Films that contain silicon: mean nearest-neighbour distance, surface energy and work function

Below, 15 films that contain silicon are listed together with their mean nearest-neighbour distance, surface energy and work function. All values were obtained from calculations with PBEsol in VASP.

```
crystal	crystal structure	film	mean nearest-neighbour distance (Å)	surface energy (J/m²)	work function (eV)
VSiC2(11-20)	R3m	4.6 Å	1.837	2.30	4.8
Zr3Hf3SiC2N3(010)	Cm	15.0 Å	2.207	3.21	3.0
Ni2SiGe(010)	P2_1/m	8.4 Å	2.264	1.90	4.8
Ni2Si(100)	Pnma	4.9 Å	2.285	2.11	4.9
CoSi2(111)	fluorite	15.4 Å	2.289	1.73	5.1
CoPtSiGe(110)	P4mm	4.6 Å	2.324	1.05	5.0
PdIrSi2(100)	Pmn2_1	5.3 Å	2.353	2.02	4.9
IrSi(100)	Pnma	11.1 Å	2.387	2.86	5.0
PtSi(001)	Pnma	8.9 Å	2.399	1.74	4.9
NiSi2(0001)	CdI2 type	5.3 Å	2.424	1.87	5.2
TiSi(001)	Pnma	7.4 Å	2.442	2.70	4.1
HfTiSi2(010)	P2_1/m	7.4 Å	2.483	2.12	3.8
ZrWSi(010)	Ima2	6.2 Å	2.509	3.01	3.5
W2Si3Ge(010)	Amm2	4.6 Å	2.552	2.29	4.7
TaSi2(0001)	P6_222	6.6 Å	2.589	2.60	4.3
```

A general tendency is observed for the surface energy to fall as the work function rises. The tendency is not followed by IrSi(100) and Ni2SiGe(010). Although the work function of IrSi(100) is larger (5.0 eV against 4.8 eV), its surface energy is higher than that of Ni2SiGe(010) (2.86 J/m² against 1.90 J/m²). A mean surface energy of 1.75 J/m² is found for the 3 crystals that contain germanium. The others average 2.36 J/m².